The table lists 11 films with (110) faces with their mean nearest-neighbour distance and surface energy. I calculated all values with MACE-MPA-0 in MACE 0.3.16.

| crystal | crystal structure | film | mean nearest-neighbour distance (Å) | surface energy (J/m²) |
|---|---|---|---|---|
| Li3In(110) | Fm-3m | 9.4 Å | 2.8243 | 0.5 |
| TiCoCu2(110) | Pmmm | 6.5 Å | 2.4440 | 1.4 |
| InN(110) | zinc blende | 5.3 Å | 2.1196 | 1.3 |
| InSn(110) | P4/mmm | 9.4 Å | 3.2570 | 0.3 |
| Mg3ZnO4(110) | P4/mmm | 4.3 Å | 2.1169 | 0.7 |
| GaP(110) | zinc blende | 5.8 Å | 2.3410 | 0.7 |
| Ge2N2O(110) | Cmc2_1 | 14.8 Å | 1.7967 | 1.2 |
| Pt(110) | fcc | 20.8 Å | 2.7670 | 2.1 |
| HfV2Si(110) | Heusler | 8.6 Å | 2.5934 | 1.8 |
| FePt(110) | P4/mmm | 7.6 Å | 2.6629 | 2.0 |
| MgO(110) | zinc blende | 21.2 Å | 1.9694 | 1.4 |

Of all entries, Pt(110) shows the highest surface energy, 2.1 J/m². At the other end is InSn(110), with 0.3 J/m². I find no clear link between the mean nearest-neighbour distance and the surface energy for these crystals. Averaged over the 3 crystals that contain indium, the surface energy is 0.7 J/m², against 1.4 J/m² for the rest.